### Results for crystals of space group P3m1: minimum direct gap and effective hole mass

The following 12 crystals of space group P3m1 are shown with minimum direct gap and effective hole mass. The calculations used r2SCAN and were run in GPAW 26.7.0. The geometries come from an earlier relaxation with PBEsol. The mean atomic mass needs no calculation. The formula alone fixes it.

```
crystal      minimum direct gap (eV)  mean atomic mass (u)  hole mass (mₑ)
Cd3PbSeS3                        1.5                 89.95            0.47
ScAl2InN4                        2.1                 33.72            0.77
Mg3Zn2CdSe6                      1.9                 65.83            0.51
MgCd2Te3                         1.7                105.32            0.28
Zn2TeS                           0.8                 72.60            0.30
MgHg2Te3                         0.4                134.71            0.09
MgCdTe2                          1.9                 97.98            0.36
ScAlInN3                         2.7                 38.13            0.71
YScAlN3                          1.9                 33.81            0.44
MgZn2Te3                         2.0                 89.64            0.28
Zn4SeS3                          2.2                 54.58            0.43
Cd4SeS3                          1.2                 78.10            0.38
```

The effective hole mass is largest for ScAl2InN4 (0.77 mₑ) and smallest for MgHg2Te3 (0.09 mₑ). Crystals with a larger effective hole mass mostly have a lower mean atomic mass. One exception is Cd3PbSeS3 against Zn2TeS. Cd3PbSeS3 has the larger effective hole mass (0.47 mₑ against 0.30 mₑ), but its mean atomic mass is higher: 89.95 u against 72.60 u. The 3 crystals that contain scandium have a mean effective hole mass of 0.64 mₑ. The rest average 0.34 mₑ.